**Calculated elastic constant C11 and density for crystals of four elements**

We start from 15 crystals of four elements. For each of them the table gives the elastic constant C11 and density, calculated at the PET-OMat-S level with UPET 0.3.1.

| crystal | structure | C11 (GPa) | density (g/cm³) |
|---|---|---|---|
| K2AuPCl6 | Fm-3m | 17.8 | 3.26 |
| MgSc4MnSe8 | F-43m | 75.2 | 4.22 |
| Ca6BiSbN2 | Fm-3m | 116.0 | 4.24 |
| InGe2BiP4 | I-4 | 90.8 | 4.99 |
| Al2In3BN6 | P31m | 252.4 | 5.55 |
| Ga3InAsN3 | P3m1 | 169.4 | 5.93 |
| HgPbSeS | P3m1 | 43.3 | 6.39 |
| Hg4TeSeS2 | P3m1 | 59.2 | 7.34 |
| Mn2NiPdSb2 | R3m | 160.8 | 7.69 |
| NbCo6Si2Ge4 | P-6m2 | 299.9 | 8.01 |
| VPb2AsO6 | P4/mmm | 247.4 | 8.49 |
| HfCoNiSi2 | P4/nmm | 263.4 | 8.70 |
| ScTaFeCo | P4mm | 260.4 | 9.50 |
| ZrTaInC | P-6m2 | 240.8 | 9.73 |
| GaTlCo4Re2 | R-3m | 313.6 | 13.34 |

The density ranges from 3.26 g/cm³ for K2AuPCl6 to 13.34 g/cm³ for GaTlCo4Re2. In most cases, the crystal with the higher density also has the higher elastic constant C11.

A counterexample is found in HgPbSeS and Ca6BiSbN2: 6.39 g/cm³ against 4.24 g/cm³ in density, so HgPbSeS has the higher density, but 43.3 GPa against 116.0 GPa in elastic constant C11, so its elastic constant C11 is lower. A second exception is Mn2NiPdSb2 compared with Al2In3BN6: the density of Mn2NiPdSb2 is higher (7.69 g/cm³ against 5.55 g/cm³), yet its elastic constant C11 is lower (160.8 GPa against 252.4 GPa). The 4 crystals that contain cobalt have a mean density of 9.89 g/cm³, the others one of 6.17 g/cm³.